Calculations with PBE+D3(BJ), carried out in VASP, provided the band gap and mean nearest-neighbour distance of the 7 crystals that contain cadmium given in the table.

```
crystal      structure  band gap (eV)  mean nearest-neighbour distance (Å)
Cd3HgTe4            Pm          0.294                               2.8240
InCdAu2Sn        P-6m2          0.000                               2.8041
CdTe              P3m1          0.636                               2.7678
CdCl2         P4_2/nmc          2.649                               2.5279
Cd3Cu2Sn3O8       P4mm          0.000                               2.1405
In2CdSnO6        P-6m2          0.000                               2.0917
Be5CdO6             Cm          2.613                               1.6704
```

When the crystals are compared by band gap, no consistent trend in the mean nearest-neighbour distance is observed. CdCl2 and Be5CdO6 have nearly the same band gap (2.649 eV and 2.613 eV), but their mean nearest-neighbour distances differ clearly (2.5279 Å and 1.6704 Å). It is known that PBE+D3(BJ) usually gives band gaps smaller than those measured.